## Change in volume per atom, distance to the site's neighbours and density of states near the Fermi level computed for nitrogen-doped crystals

This table contains calculated values of change in volume per atom, distance to the site's neighbours and density of states near the Fermi level for 10 nitrogen-doped crystals. The calculations used r2SCAN and were carried out in the unnamed plane-wave code.

```
crystal     crystal structure                                                               defect  change in volume (%)  mean distance to neighbours (Å)  DOS within 0.4 eV of the Fermi level (states/eV per atom)
La3AlO                  Pm-3m                                            N-doped, cell of 40 atoms                 0.484                           2.4998                                                      0.600
La3GaO                  Pm-3m                                            N-doped, cell of 35 atoms                 0.505                           2.4901                                                      0.619
NbC                 rock salt                                            N-doped, cell of 54 atoms                -0.115                           2.2954                                                      0.351
Y2BiO2                 I4/mmm  N-doped, −0.75% biaxial strain in the (001) plane, cell of 25 atoms                 2.270                           2.1634                                                      0.126
Si3GeSn2C4               P3m1                                            N-doped, cell of 40 atoms                 0.225                           2.1252                                                      0.106
Ta3B4                    Immm                                            N-doped, cell of 35 atoms                 0.793                           2.0572                                                      0.258
AlMoB                    Cmcm                                            N-doped, cell of 30 atoms                 1.388                           1.9569                                                      0.236
NbSi3C4                  P3m1                                            N-doped, cell of 32 atoms                -0.663                           1.9544                                                      0.204
BaRuO3               P6_3/mmc                                            N-doped, cell of 30 atoms                 0.494                           1.8864                                                      0.610
Sr2Cu3O5                 Cmmm                                            N-doped, cell of 40 atoms                 0.075                           1.8826                                                      0.300
```

Of all entries, N-doped Y2BiO2 has the largest change in volume per atom, 2.270 %, and N-doped NbSi3C4 the smallest, -0.663 %. No clear relation between change in volume per atom and distance to the site's neighbours is seen in this table. For the subset of 3 crystals that contain carbon, the average change in volume per atom is -0.184 %. The complementary subset averages 0.858 %.